The volume per atom and lattice parameter c given below for 10 crystals of space group I-42d that contain arsenic were obtained from PET-OMat-S+D3(BJ) calculations performed with UPET.

| crystal | volume per atom (Å³) | c (Å) |
|---|---|---|
| CdPbAs2 | 29.9 | 12.47 |
| CdSnAs2 | 28.4 | 12.00 |
| In2AsP | 27.0 | 11.98 |
| MgSnAs2 | 27.5 | 11.92 |
| ZnSnAs2 | 25.3 | 11.82 |
| GaAlAs2 | 22.9 | 11.36 |
| MgGeAs2 | 24.6 | 11.10 |
| ZnSiAs2 | 21.4 | 10.92 |
| CdSiAs2 | 23.8 | 10.91 |
| MgSiAs2 | 23.2 | 10.67 |

In most cases, a crystal whose lattice parameter c is larger also has a volume per atom that is larger. The trend does not hold for GaAlAs2 and CdSiAs2. The lattice parameter c is larger for GaAlAs2 (11.36 Å) than for CdSiAs2 (10.91 Å), but the volume per atom of GaAlAs2, 22.9 Å³, is smaller than the 23.8 Å³ of CdSiAs2.